For 8 crystals that contain bismuth, the minimum direct gap and density were calculated with PBEsol, using the unnamed code. The results are given in the following table.

| crystal | structure | minimum direct gap (eV) | density (g/cm³) |
|---|---|---|---|
| SrBiBrO2 | Cmcm | 3.4 | 6.57 |
| InBiO3 | R3c | 3.2 | 8.61 |
| Ca2NbBiO6 | Amm2 | 3.2 | 3.80 |
| GaBiO3 | Pcca | 1.9 | 7.85 |
| AlBiO3 | cubic perovskite | 1.9 | 8.92 |
| Bi2SO2 | Pnnm | 1.1 | 9.21 |
| Bi2Se3 | Pnma | 0.9 | 7.93 |
| NaMgBi | P4/nmm | 0.2 | 4.97 |

The minimum direct gap ranges from 0.2 eV for NaMgBi to 3.4 eV for SrBiBrO2. No clear connection between the density and the minimum direct gap is apparent in these data.